Calculated densities of states near the Fermi level of crystals of two elements

For 9 crystals of two elements, the densities of states near the Fermi level were calculated with LDA using FLEUR and are given below. All structures had been relaxed with r2SCAN prior to these calculations. The mean atomic mass requires no calculation, as the formula determines it.

```
crystal    structure  DOS within 0.2 eV of the Fermi level (states/eV per atom)  mean atomic mass (u)
CaPd2    cubic Laves                                                        0.6                    84
ZrTe            Pnma                                                        0.4                   109
Al3Rh       P6_3/mmc                                                        0.2                    46
Pd3Pt          P-6m2                                                        2.2                   129
Zr2Fe         I4/mcm                                                        1.0                    79
NbSi2         P6_222                                                        0.4                    50
Si7C           P-43m                                                        0.1                    26
Cu7Pd          Fm-3m                                                        0.3                    69
V7Rh           Im-3m                                                        1.2                    57
```

Among these crystals, the density of states near the Fermi level of Pd3Pt is highest, at 2.2 states/eV per atom. That of Si7C is lowest, at 0.1 states/eV per atom. Crystals with a higher density of states near the Fermi level tend to have a higher mean atomic mass as well. V7Rh departs from this trend: its density of states near the Fermi level of 1.2 states/eV per atom exceeds the 0.4 states/eV per atom of ZrTe, yet its mean atomic mass of 57 u is lower than the 109 u of ZrTe.